### Crystals of space group P3m1 compared by Poisson's ratio and formation energy

For 10 crystals of space group P3m1, the Poisson's ratio and formation energy were calculated with UPET at the PET-MAD-S 1.6+D3(BJ) level and are given in the table.

| crystal | Poisson's ratio | formation energy (eV/atom) |
|---|---|---|
| AsTeI | 0.240 | -0.2574 |
| Si2Ge2SnC | 0.244 | 0.2345 |
| Ga4TeSe2S | 0.247 | -0.6248 |
| Ga3InSe4 | 0.257 | -0.6659 |
| Zn2NCl | 0.267 | -0.4799 |
| TiSnSe4 | 0.267 | -0.8392 |
| AlGa2InSb4 | 0.275 | -0.1891 |
| CsRbSnF6 | 0.278 | -3.0522 |
| Ge4SeS7 | 0.281 | -0.3465 |
| AlInAsP | 0.291 | -0.4562 |

No clear relation between the formation energy and the Poisson's ratio can be seen in this table. Of all crystals in the table, AlInAsP has the highest Poisson's ratio, at 0.291. AsTeI has the lowest, at 0.240.